# Debye temperature, mean nearest-neighbour distance and Poisson's ratio across crystals of space group Imma

Each row is one of 9 crystals of space group Imma, with its calculated Debye temperature, mean nearest-neighbour distance and Poisson's ratio. The method was SevenNet-l3i5, and the program was SevenNet.

```
crystal    elastic Debye temperature (K)  mean nearest-neighbour distance (Å)  Poisson's ratio
BaSrCl2F2                         239.39                               2.7674           0.3161
TiCoIr                            318.25                               2.5381           0.3617
BaYO3                             330.28                               2.3502           0.3371
MnCoIr                            354.55                               2.5334           0.2842
LaYHf2O7                          470.39                               2.1410           0.2747
ZnAlInO4                          529.18                               1.9928           0.3040
CdAl2O4                           585.06                               1.9025           0.3212
CaZrO3                            594.70                               2.1620           0.2764
MgAlGaO4                          667.47                               1.9570           0.2945
```

At the top for mean nearest-neighbour distance stands BaSrCl2F2, with 2.7674 Å. At the bottom stands CdAl2O4, with 1.9025 Å. Sort the rows by mean nearest-neighbour distance, and the Debye temperature mostly falls. Exceptions exist. Take CaZrO3: its mean nearest-neighbour distance, 2.1620 Å, is larger than that of ZnAlInO4, 1.9928 Å. Yet its Debye temperature, 594.70 K, is higher than that of ZnAlInO4, 529.18 K.